# Crystals of space group R3 that contain carbon, calculated mean nearest-neighbour distance, density and band gap

For 8 crystals of space group R3 that contain carbon, the mean nearest-neighbour distance, density and band gap were calculated with PBEsol in VASP and are given in the table.

```
crystal    mean nearest-neighbour distance (Å)  density (g/cm³)  band gap (eV)
CaMgSiCO6                                1.584            2.905            4.1
SrHfC3N6                                 1.436            3.659            3.6
Ge7C5                                    1.850            5.794            0.4
Fe3RuC4                                  1.884            7.517            0.2
Si7C                                     2.078            2.783            0.0
GePb6C5                                  2.327            9.434            0.0
TaWMoC3                                  2.197           12.985            0.0
Ru4SiC3                                  2.030            8.595            0.0
```

Band gap and mean nearest-neighbour distance tend to move in opposite directions in this table. An exception: CaMgSiCO6, with band gap 4.1 eV, has a mean nearest-neighbour distance of 1.584 Å, while SrHfC3N6, with band gap 3.6 eV, has 1.436 Å. So CaMgSiCO6 has the larger band gap, but its mean nearest-neighbour distance is larger.

As a rule, PBEsol yields band gaps below the measured ones.